# Point defects in crystals that contain antimony compared by outward shift of the neighbours, maximum atomic spin moment and maximum shift of a host atom

For 6 point defects in crystals that contain antimony we have calculated the outward shift of the neighbours, maximum atomic spin moment and maximum shift of a host atom with r2SCAN, using VASP, and the results are collected in the following table.

```
crystal      crystal structure                                                   defect  mean outward shift of neighbours (Å)  max. spin moment of an atom (μB)  max. shift of a host atom (Å)
Al3Ga3SbAs5                 Cm        Sb-on-Al antisite (site 2 of 3), cell of 24 atoms                                  0.25                             0.000                            0.9
InBSbP                     R3m                              P vacancy, cell of 27 atoms                                  0.18                             0.305                            0.4
Sb2S3                        –  Sb-on-S antisite (2-fold site), sheet, cell of 30 atoms                                 −0.04                             0.301                            0.2
MnPtSb            half-Heusler                             Pt vacancy, cell of 23 atoms                                 −0.10                             4.170                            0.1
NbFeSb            half-Heusler                             Fe vacancy, cell of 23 atoms                                 −0.05                             0.453                            0.1
TiCoSb            half-Heusler                             Ti vacancy, cell of 23 atoms                                  0.00                             0.850                            0.0
```

Of the crystals in the table, the Sb-on-Al antisite in Al3Ga3SbAs5 has the largest outward shift of the neighbours, 0.25 Å, and the Pt vacancy in MnPtSb the smallest, −0.10 Å. We can see a general tendency here: where the outward shift of the neighbours is larger, the maximum atomic spin moment is mostly smaller. The tendency does not hold for the P vacancy in InBSbP and the Sb-on-S antisite in Sb2S3. With a larger outward shift of the neighbours (0.18 Å against −0.04 Å), the P vacancy in InBSbP still has a larger maximum atomic spin moment (0.305 μB against 0.301 μB).